The following 11 crystals that contain arsenic were calculated with PBEsol in the unnamed plane-wave code. The table gives their transverse speed of sound and isotopically pure lattice thermal conductivity at 300 K.

```
crystal             transverse speed of sound (km/s)  lattice thermal conductivity at 300 K, single isotopes (W/(m K))
AlInBAs3 (Cm)                                  2.986                                                             20.48
GaAlAs2 (P3m1)                                 2.985                                                             30.97
Al2Ga2SbAs3 (Amm2)                             2.806                                                             24.34
AlGaInAs3 (P3m1)                               2.667                                                             17.39
In3AsP2 (P-4m2)                                2.444                                                             26.46
Ga2InSbAs2 (P3m1)                              2.329                                                              7.24
In4SbAsP2 (I-42m)                              2.248                                                             14.15
Al2In2BiAs3 (Amm2)                             2.205                                                              7.08
In6As5P (P3m1)                                 2.204                                                             18.99
Ga2In2Sb3As (Pmm2)                             2.135                                                              9.38
In5Sb4As (R3m)                                 1.928                                                              9.07
```

As a rule, the transverse speed of sound rises as the isotopically pure lattice thermal conductivity at 300 K rises, although individual crystals deviate. In6As5P is an exception to this: its isotopically pure lattice thermal conductivity at 300 K is higher than that of Ga2InSbAs2 (18.99 W/(m K) against 7.24 W/(m K)), yet its transverse speed of sound is lower (2.204 km/s against 2.329 km/s).

Likewise, In3AsP2 has a higher isotopically pure lattice thermal conductivity at 300 K than AlInBAs3 (26.46 W/(m K) and 20.48 W/(m K)), while its transverse speed of sound of 2.444 km/s is lower than the 2.986 km/s found for AlInBAs3. At 2.986 km/s, the transverse speed of sound of AlInBAs3 is the highest in the set. The transverse speed of sound of In5Sb4As, 1.928 km/s, is the lowest. The 5 crystals that contain aluminium have a mean transverse speed of sound of 2.730 km/s, against 2.215 km/s for the others.